**Calculated band gap, ionisation energy and electron affinity, films that contain hafnium**

Calculations with LDA in GPAW gave the band gap, ionisation energy and electron affinity of 6 films that contain hafnium, which are listed in the table. All crystal structures came from an earlier relaxation with PBE.

\begin{tabular}{lrrrrr}
\hline
crystal & crystal structure & film & band gap (eV) & ionisation energy (eV) & electron affinity (eV) \\
\hline
HfO2(010) & Pca2\_1 & 5.0 Å & 3.3 & 7.622 & 4.3 \\
ZrHfO4(010) & Pmmn & 7.2 Å & 3.5 & 6.313 & 2.8 \\
HfSnO4(100) & Cmmm & 10.3 Å & 1.0 & 7.630 & 6.7 \\
HfGeO4(100) & I-4m2 & 7.7 Å & 2.5 & 7.016 & 4.5 \\
HfTiO4(100) & I-4m2 & 7.8 Å & 2.9 & 7.215 & 4.3 \\
HfSiO4(110) & I4\_1/amd & 9.4 Å & 4.2 & 8.186 & 4.0 \\
\hline
\end{tabular}

A larger electron affinity tended to go with a smaller band gap in this table. HfSiO4(110) and ZrHfO4(010) did not fit this. The electron affinity of HfSiO4(110) was larger (4.0 eV against 2.8 eV), but its band gap, 4.2 eV, was larger than the 3.5 eV of ZrHfO4(010).